The minimum direct gap and volume per atom of crystals of space group Cm

We calculate the minimum direct gap and volume per atom of 9 crystals of space group Cm with PBEsol in CP2K 2026.2, and the following table reports the results.

```
crystal     minimum direct gap (eV)  volume per atom (Å³)
ZrHf3O8                       4.973                14.220
La3YO6                        3.878                15.563
Ta2O5                         3.259                12.544
Ta3NbN4O4                     2.196                13.293
MgZnO2                        1.653                12.091
GaIn3O6                       0.887                12.666
Ti2Pt2SeS7                    0.549                19.073
Y3Sc2GaN6                     0.470                12.709
ZnCdHg2S4                     0.241                23.848
```

ZnCdHg2S4 shows the largest volume per atom in the table (23.848 Å³), while MgZnO2 shows the smallest (12.091 Å³). The minimum direct gap does not follow the volume per atom in any evident way here. Consider Ta2O5 and Y3Sc2GaN6. Their volume per atom nearly coincides at 12.544 Å³ and 12.709 Å³, while the minimum direct gap takes the distinct values 3.259 eV and 0.470 eV. If we separate the 6 crystals that contain oxygen from the rest, their mean volume per atom is 13.396 Å³, against 18.543 Å³ for the remainder.